Calculated band gap, density and volume per atom of crystals of space group Cm

Consider 10 crystals of space group Cm. For each of them, band gap, density and volume per atom were calculated with LDA, using SIESTA 5.4.2, and the results are collected in the table.

| crystal | band gap (eV) | density (g/cm³) | volume per atom (Å³) |
|---|---|---|---|
| Pt2Se3S | 0.0 | 9.68 | 18.8 |
| TaNbWMoAs8 | 0.0 | 9.32 | 17.1 |
| ZrHfTe2Se2 | 0.0 | 7.38 | 25.6 |
| NbMoO4 | 0.0 | 6.22 | 11.3 |
| Ge3Sn3Te3Se2S | 0.2 | 6.14 | 25.8 |
| Nb4TeSe4S3 | 0.0 | 6.00 | 21.0 |
| GaIn5As5N | 0.0 | 5.86 | 24.4 |
| Al2Ga2InN5 | 2.0 | 5.48 | 11.5 |
| Ga4SbAsP2 | 0.3 | 4.98 | 22.4 |
| Al3BN4 | 4.2 | 3.38 | 9.1 |

Next, set density against band gap. On the whole, the crystals with a higher density are those with a smaller band gap. Compare Ge3Sn3Te3Se2S with GaIn5As5N. With 6.14 g/cm³ against 5.86 g/cm³, Ge3Sn3Te3Se2S has the higher density, and still its band gap is larger: 0.2 eV against 0.0 eV.

If only the 3 crystals that contain nitrogen are taken, the mean density is 4.91 g/cm³. Without them it is 7.10 g/cm³. Reading down the column, Pt2Se3S has the highest density, 9.68 g/cm³, and Al3BN4 the lowest, 3.38 g/cm³.